### Data set: elastic constant C44, mean nearest-neighbour distance and elastic constant C11 of crystals of three elements

Each row holds one of 12 crystals of three elements, with its elastic constant C44, mean nearest-neighbour distance and elastic constant C11 as calculated by MACE-MPA-0 in MACE.

| crystal | structure | C44 (GPa) | mean nearest-neighbour distance (Å) | C11 (GPa) |
|---|---|---|---|---|
| W2TeO9 | P-3m1 | 180.3 | 1.92 | 326 |
| Zr4NbN5 | R-3m | 145.2 | 2.28 | 402 |
| MnPdPt2 | P4mm | 90.9 | 2.73 | 280 |
| MnFe3N | P4/mmm | 99.9 | 2.03 | 319 |
| Sc2GaCo | P4/mmm | 59.4 | 2.77 | 140 |
| TiCo4Mo | F-43m | 69.2 | 2.49 | 243 |
| Li2LaCd | Heusler | 8.8 | 3.12 | 36 |
| Al3GaS6 | R3 | 31.4 | 2.39 | 160 |
| Li2AuP | P6_3/mmc | 18.3 | 2.53 | 119 |
| Sc5Ga2N7 | R-3m | 105.2 | 2.21 | 398 |
| Sr4LiMg | I422 | 9.8 | 3.61 | 25 |
| V3Al3N8 | P-6 | 36.2 | 1.80 | 177 |

Sr4LiMg has the largest mean nearest-neighbour distance in the table, at 3.61 Å, and V3Al3N8 has the smallest, at 1.80 Å. As a rule, though not without exceptions, the mean nearest-neighbour distance is smaller where the elastic constant C11 is higher.

Zr4NbN5 and V3Al3N8 run against this tendency: Zr4NbN5 has the higher elastic constant C11 (402 GPa against 177 GPa), yet its mean nearest-neighbour distance is larger (2.28 Å against 1.80 Å). A further exception involves MnPdPt2 and Al3GaS6. MnPdPt2 has the higher elastic constant C11 (280 GPa against 160 GPa), but its mean nearest-neighbour distance is larger (2.73 Å against 2.39 Å).